### Ionisation energy, electron affinity and minimum direct gap of films with (110) faces, as calculated

The table below lists 11 films with (110) faces with their ionisation energy, electron affinity and minimum direct gap. All of these values come from PBE calculations run in VASP. Before any of this, the structures had already been relaxed with r2SCAN.

| crystal | crystal structure | film | ionisation energy (eV) | electron affinity (eV) | minimum direct gap (eV) |
|---|---|---|---|---|---|
| ZrSiO4(110) | I4_1/amd | 4.7 Å | 7.726 | 3.825 | 3.992 |
| TiO2(110) | P4_2/mnm | 16.2 Å | 7.225 | 5.556 | 1.669 |
| LiCl(110) | rock salt | 19.7 Å | 6.706 | 1.533 | 5.173 |
| SiO2(110) | C222_1 | 13.0 Å | 6.315 | 4.512 | 1.803 |
| AlCuS2(110) | I-42d | 3.7 Å | 5.888 | 3.188 | 2.866 |
| InN(110) | zinc blende | 3.5 Å | 5.403 | 4.240 | 1.169 |
| SnPbO3(110) | Cmcm | 12.4 Å | 5.392 | 3.619 | 1.787 |
| CdGeAs2(110) | I-42d | 12.6 Å | 4.975 | 4.310 | 0.706 |
| Ba2CaMoO6(110) | Fm-3m | 11.8 Å | 4.907 | 2.821 | 2.213 |
| InAs(110) | zinc blende | 12.9 Å | 4.837 | 4.270 | 0.567 |
| YN(110) | rock salt | 10.3 Å | 2.878 | 2.291 | 0.656 |

If you scan the ionisation energy column, the top value belongs to ZrSiO4(110) with 7.726 eV and the bottom value to YN(110) with 2.878 eV. As a rough pattern, crystals with a higher ionisation energy also tend to have a larger minimum direct gap, though not every pair follows it. Not every pair fits. For TiO2(110) the ionisation energy is 7.225 eV and for AlCuS2(110) it is 5.888 eV, so TiO2(110) is ahead there. Its minimum direct gap, however, is smaller: 1.669 eV for TiO2(110), 2.866 eV for AlCuS2(110). Averaged over the 5 crystals that contain oxygen, the ionisation energy is 6.313 eV. Over the remaining crystals it is 5.114 eV.